# Computed formation energy, lattice parameter a and density for a set of crystals with the spinel structure

For 12 crystals with the spinel structure, the formation energy, lattice parameter a and density were calculated with SevenNet-l3i5 in SevenNet 0.13.0 and are given in the table. The mean atomic mass is not a calculated result. It follows from the formula.

```
crystal  mean atomic mass (u)  formation energy (eV/atom)   a (Å)  density (g/cm³)
Lu2HgS4                  97.0                     −1.5267  11.151              6.5
Cr2CdS4                  49.2                     −0.7197  10.326              4.2
Cr2FeS4                  41.2                     −0.5751   9.742              4.1
FeNi2S4                  43.1                     −0.3898   9.377              4.9
In2CdO4                  58.0                     −1.4635   9.325              6.7
CdRh2O4                  54.6                     −0.8250   8.930              7.1
Cd2SiO4                  45.3                     −1.7004   8.818              6.1
NaTi2O4                  26.1                     −2.7454   8.717              3.7
Cu2SnO4                  44.3                     −0.8265   8.702              6.2
ZnGa2O4                  38.4                     −1.7770   8.459              5.9
MgGa2O4                  32.5                     −2.1290   8.455              5.0
Mg2GeO4                  26.5                     −2.3317   8.349              4.2
```

The highest density in the table belongs to CdRh2O4 (7.1 g/cm³), the lowest to NaTi2O4 (3.7 g/cm³). On the whole, sorting by density also sorts by mean atomic mass, with some departures.

The tendency fails for ZnGa2O4 and Cr2CdS4. Although ZnGa2O4 has the higher density (5.9 g/cm³ against 4.2 g/cm³), its mean atomic mass is lower (38.4 u against 49.2 u). Why is Cr2CdS4 less dense than ZnGa2O4 despite heavier atoms? Its volume per atom is larger (19.7 Å³ against 10.8 Å³), and this accounts for the difference.